### Table of films that contain arsenic with maximum atomic spin moment and density of states near the Fermi level

The following table holds calculated maximum atomic spin moment and density of states near the Fermi level for 6 films that contain arsenic. The unnamed code was used with r2SCAN for all of them. The crystal structures were relaxed beforehand with PBE.

```json
[
  {"crystal": "AlFe6AsN2(100)", "crystal structure": "I-42m", "film": "10.4 Å", "max. spin moment of an atom (μB)": 2.4, "DOS within 0.2 eV of the Fermi level (states/eV per atom)": 0.74},
  {"crystal": "KFe2As2(101)", "crystal structure": "I4/mmm", "film": "7.2 Å", "max. spin moment of an atom (μB)": 2.6, "DOS within 0.2 eV of the Fermi level (states/eV per atom)": 0.65},
  {"crystal": "Mn4Al2SbAs(100)", "crystal structure": "–", "film": "10 Å, As at the surface", "max. spin moment of an atom (μB)": 3.7, "DOS within 0.2 eV of the Fermi level (states/eV per atom)": 0.60},
  {"crystal": "FeMoAs2(100)", "crystal structure": "Pmn2_1", "film": "10.0 Å", "max. spin moment of an atom (μB)": 2.7, "DOS within 0.2 eV of the Fermi level (states/eV per atom)": 0.53},
  {"crystal": "Mn2AlAs(100)", "crystal structure": "P2_1", "film": "14.1 Å", "max. spin moment of an atom (μB)": 3.4, "DOS within 0.2 eV of the Fermi level (states/eV per atom)": 0.51},
  {"crystal": "MnCuAs(010)", "crystal structure": "Pnma", "film": "5.5 Å", "max. spin moment of an atom (μB)": 3.9, "DOS within 0.2 eV of the Fermi level (states/eV per atom)": 0.49}
]
```

The maximum atomic spin moment ranges from 2.4 μB for AlFe6AsN2(100) to 3.9 μB for MnCuAs(010). Crystals with a higher density of states near the Fermi level mostly have a smaller maximum atomic spin moment. An exception is Mn4Al2SbAs(100). Its density of states near the Fermi level of 0.60 states/eV per atom is higher than the 0.53 states/eV per atom of FeMoAs2(100). Its maximum atomic spin moment of 3.7 μB is larger than the 2.7 μB of FeMoAs2(100).